The elastic constant C13 and Poisson's ratio of crystals that contain carbon from calculation

Listed in the table are the elastic constant C13 and Poisson's ratio of 12 crystals that contain carbon, computed with MACE-MPA-0 using the MACE 0.3.16 code.

\begin{tabular}{lrrr}
\hline
crystal & structure & C13 (GPa) & Poisson's ratio \\
\hline
Hf2CN4 & P-3m1 & 105 & 0.385 \\
Ta2V3CN4 & P3m1 & 148 & 0.353 \\
ZrC & wurtzite & 103 & 0.343 \\
In4C3 & R-3m & 47 & 0.343 \\
TaNb4C2N3 & P-6m2 & 214 & 0.339 \\
NbMnC2 & P6\_3/mmc & 209 & 0.329 \\
TaVC & P-3m1 & 173 & 0.318 \\
AlInC3N6 & R3c & 56 & 0.315 \\
Si9Sn2C & P3 & 31 & 0.285 \\
TiCr2WC2 & P4mm & 143 & 0.282 \\
Ti3Al2W3C4 & P3m1 & 158 & 0.266 \\
HfTi2CN2 & I4/mmm & 122 & 0.226 \\
\hline
\end{tabular}

At one end of the range is Hf2CN4, whose Poisson's ratio is highest in the table at 0.385, and at the other end is HfTi2CN2, whose Poisson's ratio is lowest, at 0.226. There is no obvious tendency connecting elastic constant C13 and Poisson's ratio in this table, so one cannot be used to guess the other. If we separate out the 3 crystals that contain titanium, their Poisson's ratio averages 0.258, against 0.334 for the others.